**Calculated shear modulus, Poisson's ratio and band gap for crystals of space group P-4m2 that contain phosphorus**

In this section we compare 7 crystals of space group P-4m2 that contain phosphorus. With LDA in SIESTA, we calculate their shear modulus, Poisson's ratio and band gap, which the table lists.

```
crystal     shear modulus (GPa)  Poisson's ratio  band gap (eV)
GaAlP2                     50.3            0.258          1.410
Al2AsP                     43.8            0.268          1.089
B2AsP                     143.6            0.145          0.964
LiIn3P2Te2                 16.4            0.337          0.760
In2AsP                     30.6            0.295          0.185
In3AuP2Te2                 19.7            0.358          0.000
In2BiP                     19.6            0.329          0.000
```

Taking the 4 crystals that contain indium as one group, we obtain a mean band gap of 0.236 eV. The other crystals give 1.154 eV. The Poisson's ratio and the band gap mostly move in opposite directions: a higher Poisson's ratio usually comes with a smaller band gap. Compared with B2AsP, GaAlP2 goes against the trend. It has a higher Poisson's ratio, 0.258 instead of 0.145, and still its band gap of 1.410 eV is larger than the 0.964 eV of B2AsP.

Compared with measurements, band gaps from LDA usually come out smaller.